### Crystals that contain molybdenum compared by net spin moments per atom

Calculations with rSCAN in VASP 6.6.1 give the net spin moments per atom shown here. The set holds 7 crystals that contain molybdenum. Structure relaxation was done separately, with PBEsol. One column is different. The mean atomic mass comes from the formula, not from the calculations.

```
crystal    structure  net moment per atom (μB)  mean atomic mass (u)
MoO2        fluorite                      0.67                    43
MoO2        I4_1/amd                      0.67                    43
CrMoN2         P-6m2                      0.38                    44
MoSnO4        Pmn2_1                      0.33                    46
Sr2CdMoS6       I4/m                      0.02                    58
FeCu2Mo         Pmmm                      0.00                    70
FePt2Mo         Pmmm                      0.00                   135
```

A mean net spin moment per atom of 0.56 μB holds for the 3 crystals that contain oxygen. The remaining crystals average 0.10 μB. As a rule, a larger net spin moment per atom goes with a lower mean atomic mass. Some crystals may not follow it.